The Poisson's ratio and volume per atom of 13 crystals that contain nitrogen were obtained from PET-OMat-S calculations run in UPET 0.3.1, and the results are tabulated here.

```
crystal,structure,Poisson's ratio,volume per atom (Å³)
MgCrN2,P6_3/mmc,0.194,8.62
HfTi2N3,C2/m,0.262,10.38
Mn6Ga2CN,P4/mmm,0.290,10.87
TaNb7N8,P-6m2,0.271,10.91
ZrHf2Ti2N5,Imm2,0.262,11.02
ZrNb2MoN4,Cm,0.262,11.19
Y3Al4N7,C2/m,0.239,11.57
AlGaInN3,Cm,0.256,12.68
Y2AlGa3N6,P1,0.308,13.30
HfTiN2,R3m,0.315,13.48
ScAl2In2N5,R3m,0.309,13.56
GdInN2,R-3m,0.301,14.26
ScInN2,P-4m2,0.338,15.38
```

The Poisson's ratio ranged from 0.194 for MgCrN2 to 0.338 for ScInN2. In most cases, a larger volume per atom went with a higher Poisson's ratio. AlGaInN3 and Mn6Ga2CN went against this. With a volume per atom of 12.68 Å³, AlGaInN3 exceeded Mn6Ga2CN, at 10.87 Å³, yet the Poisson's ratio of AlGaInN3 was 0.256 and thus lower than the 0.290 of Mn6Ga2CN. The values for Y3Al4N7 and HfTi2N3 did not follow the tendency either. The volume per atom was 11.57 Å³ for Y3Al4N7 and 10.38 Å³ for HfTi2N3, so it was larger for Y3Al4N7, and yet the Poisson's ratio of Y3Al4N7, at 0.239, was lower than the 0.262 of HfTi2N3. Splitting the table into the 4 crystals that contain indium and the rest gave mean Poisson's ratios of 0.301 and 0.267.